Using FLEUR with revPBE, minimum direct gap and effective electron mass were calculated for 7 crystals that contain thallium. The table gives the results. The crystal structures were relaxed beforehand with PBE. Unlike the other columns, the mean atomic mass needs no calculation, only the formula.

<table>
<tr><th>crystal</th><th>structure</th><th>minimum direct gap (eV)</th><th>mean atomic mass (u)</th><th>electron mass (mₑ)</th></tr>
<tr><td>TlF</td><td>zinc blende</td><td>3.321</td><td>111.69</td><td>0.58</td></tr>
<tr><td>TlI</td><td>zinc blende</td><td>2.967</td><td>165.64</td><td>0.72</td></tr>
<tr><td>TlBr</td><td>zinc blende</td><td>3.218</td><td>142.14</td><td>0.72</td></tr>
<tr><td>TlCl</td><td>zinc blende</td><td>3.497</td><td>119.91</td><td>0.74</td></tr>
<tr><td>LaTlSeS</td><td>R3m</td><td>2.500</td><td>113.58</td><td>0.91</td></tr>
<tr><td>LuTlSeS</td><td>R3m</td><td>2.210</td><td>122.60</td><td>0.97</td></tr>
<tr><td>YTlSeS</td><td>R3m</td><td>2.337</td><td>101.08</td><td>1.43</td></tr>
</table>

Crystals with a larger minimum direct gap mostly have a smaller effective electron mass, though not in every case. TlCl and TlI go against this: TlCl has the larger minimum direct gap (3.497 eV against 2.967 eV), yet its effective electron mass is larger, 0.74 mₑ against 0.72 mₑ. The minimum direct gap ranges from 2.210 eV for LuTlSeS to 3.497 eV for TlCl.